## Table of density and volume per atom for crystals that contain fluorine

The table lists density and volume per atom for 10 crystals that contain fluorine, calculated with PET-MAD-S 1.6 in UPET. The mean atomic mass needs no calculation, since the formula already fixes it.

| crystal | structure | mean atomic mass (u) | density (g/cm³) | volume per atom (Å³) |
|---|---|---|---|---|
| LiHF2 | R-3m | 11.49 | 2.289 | 8.33 |
| Li6MgF8 | Fm-3m | 14.53 | 2.693 | 8.96 |
| KAlF4 | P4/mbm | 23.68 | 3.031 | 12.97 |
| GeF2 | P2_12_12_1 | 36.88 | 3.660 | 16.73 |
| CsKF2 | P4/mmm | 52.50 | 3.685 | 23.66 |
| Na2ScAuF6 | Fm-3m | 40.19 | 3.917 | 17.04 |
| CsHF2 | I4/mcm | 42.98 | 3.940 | 18.11 |
| Li2SnF6 | P-31m | 27.40 | 4.294 | 10.60 |
| CaPb3F8 | Pm-3m | 67.81 | 6.863 | 16.41 |
| CuBiF4 | R-3m | 58.09 | 6.881 | 14.02 |

The mean atomic mass and the density tend to rise together: a higher mean atomic mass usually comes with a higher density. The tendency does not hold for CsKF2 and Li2SnF6. The mean atomic mass of CsKF2 is higher, at 52.50 u against 27.40 u, but its density is lower: 3.685 g/cm³ against 4.294 g/cm³. For CsKF2 the volume per atom is 23.66 Å³, and for Li2SnF6 it is 10.60 Å³. This is why CsKF2 ends up less dense, even with the heavier atoms.